Calculated density of states near the Fermi level, basal-plane product of resistivity and mean free path, Drude plasma energy and mean nearest-neighbour distance for crystals that contain iridium

Calculated density of states near the Fermi level, basal-plane product of resistivity and mean free path, Drude plasma energy and mean nearest-neighbour distance of 9 crystals that contain iridium (PBE, VASP).

\begin{tabular}{lrrrr}
\hline
crystal & DOS within 0.2 eV of the Fermi level (states/eV per atom) & basal-plane product of resistivity and mean free path (×10⁻¹⁶ Ω m²) & Drude plasma energy (eV) & mean nearest-neighbour distance (Å) \\
\hline
BaIr2B2 (I4/mmm) & 0.25 & 23.2 & 3.1 & 2.3986 \\
IrO2 (rutile) & 0.51 & 10.9 & 3.7 & 1.9803 \\
IrSe2 (rutile) & 1.15 & 10.1 & 4.1 & 2.4819 \\
AlPtIr (P3m1) & 0.37 & 7.6 & 6.0 & 2.5472 \\
NiAgIr2 (P4mm) & 1.09 & 6.9 & 4.8 & 2.6430 \\
Al2CuIrRu2 (P4/mmm) & 1.03 & 6.6 & 5.3 & 2.5872 \\
CuAgIrRu (P3m1) & 0.81 & 6.0 & 6.0 & 2.6603 \\
NiCuIr2 (I4/mmm) & 1.47 & 5.5 & 5.3 & 2.6257 \\
IrRu4 (I4/mmm) & 1.04 & 4.0 & 8.9 & 2.6811 \\
\hline
\end{tabular}

The largest basal-plane product of resistivity and mean free path belongs to BaIr2B2, at 23.2 ×10⁻¹⁶ Ω m². The smallest basal-plane product of resistivity and mean free path belongs to IrRu4, at 4.0 ×10⁻¹⁶ Ω m². In most cases a crystal with a larger basal-plane product of resistivity and mean free path has a smaller mean nearest-neighbour distance.

Compared with IrO2, BaIr2B2 has the larger basal-plane product of resistivity and mean free path (23.2 ×10⁻¹⁶ Ω m² against 10.9 ×10⁻¹⁶ Ω m²), yet its mean nearest-neighbour distance of 2.3986 Å is larger than the 1.9803 Å of IrO2. Mean basal-plane product of resistivity and mean free path: 5.5 ×10⁻¹⁶ Ω m² for the 3 crystals that contain ruthenium, 10.7 ×10⁻¹⁶ Ω m² for the rest.